## Single layers and their net spin moment per atom, mean nearest-neighbour distance and density of states near the Fermi level

PBE+D3(BJ) calculations performed in VASP provide the net spin moment per atom, mean nearest-neighbour distance and density of states near the Fermi level of the 13 single layers collected here.

| crystal | net moment per atom (μB) | mean nearest-neighbour distance (Å) | DOS within 0.2 eV of the Fermi level (states/eV per atom) |
|---|---|---|---|
| VSbN2Cl2 | 0.05 | 2.243 | 0.41 |
| MnFeTeSe | 0.94 | 2.436 | 0.64 |
| TiPS3 | 0.15 | 2.146 | 0.44 |
| V4Te2Se3S3 | 0.24 | 2.430 | 0.56 |
| TiCl3 | 0.25 | 2.415 | 0.68 |
| LaCeTeI2 | 0.25 | 3.168 | 1.45 |
| NbCrS4 | 0.16 | 2.344 | 0.40 |
| VMn2SbTe5 | 1.26 | 2.821 | 0.65 |
| VAsBr | 0.33 | 2.511 | 0.98 |
| VCrS4 | 0.27 | 2.322 | 0.56 |
| CoSO | 0.33 | 2.023 | 0.74 |
| FeRuTeC | 0.39 | 2.177 | 0.82 |
| HfVTe2Se2 | 0.24 | 2.622 | 0.49 |

Among these crystals, VMn2SbTe5 has the largest net spin moment per atom (1.26 μB) and VSbN2Cl2 the smallest net spin moment per atom (0.05 μB). A larger net spin moment per atom is, for most entries, accompanied by a higher density of states near the Fermi level. This does not apply to every pair. MnFeTeSe has a larger net spin moment per atom than LaCeTeI2 (0.94 μB and 0.25 μB) and nevertheless a lower density of states near the Fermi level (0.64 states/eV per atom and 1.45 states/eV per atom). A further deviation concerns VMn2SbTe5. Its net spin moment per atom is larger than that of VAsBr (1.26 μB against 0.33 μB), but its density of states near the Fermi level is nevertheless lower, at 0.65 states/eV per atom compared with 0.98 states/eV per atom for VAsBr. Separating the 6 crystals that contain tellurium from the others gives mean net spin moments per atom of 0.55 μB and 0.22 μB, respectively.